For 11 crystals that contain molybdenum, we report the formation energy, density and volume per atom as obtained from calculations with rev-vdW-DF2, run in Quantum ESPRESSO. The column with the mean atomic mass is taken from the formula of each crystal rather than from the calculations. These results do not establish that all of the crystals can be made. Some of them exist only on paper.

| crystal | formation energy (eV/atom) | density (g/cm³) | mean atomic mass (u) | volume per atom (Å³) |
|---|---|---|---|---|
| WMoP2I2 (Pmc2_1) | -0.066 | 7.4 | 99.3 | 22.24 |
| Pt3MoTe2Se6 (Pmm2) | -0.100 | 8.9 | 117.5 | 21.94 |
| NbW2MoTe8 (Pmm2) | -0.169 | 8.4 | 131.4 | 25.86 |
| MoSe2 (CdI2 type) | -0.454 | 6.9 | 84.6 | 20.40 |
| MoSnS4 (P-6m2) | -0.521 | 4.7 | 57.1 | 20.11 |
| NbMo3Se8 (P-6m2) | -0.721 | 6.7 | 84.4 | 20.82 |
| ReMo3Se3S5 (P3m1) | -0.755 | 6.4 | 72.6 | 18.70 |
| ZrMoSe4 (P-6m2) | -0.880 | 6.1 | 83.8 | 22.82 |
| ZrMo3S8 (P-6m2) | -1.091 | 4.7 | 53.0 | 18.89 |
| HfMo3S8 (P-6m2) | -1.099 | 5.3 | 60.2 | 18.84 |
| TiMo3S8 (P-6m2) | -1.100 | 4.5 | 49.3 | 18.16 |

Among the crystals listed, the largest volume per atom belongs to NbW2MoTe8 (25.86 Å³) and the smallest volume per atom to TiMo3S8 (18.16 Å³). In general, the mean atomic mass follows the volume per atom: where the volume per atom is larger, the mean atomic mass is usually higher too. Set against ReMo3Se3S5, MoSnS4 breaks the pattern: with 20.11 Å³ its volume per atom is larger than the 18.70 Å³ of ReMo3Se3S5, but with 57.1 u its mean atomic mass is lower than the 72.6 u of ReMo3Se3S5. In the series TiMo3S8 18.16 Å³, ZrMo3S8 18.89 Å³, HfMo3S8 18.84 Å³, where only one element changes as it moves down its group, the volume per atom does not change in one direction throughout.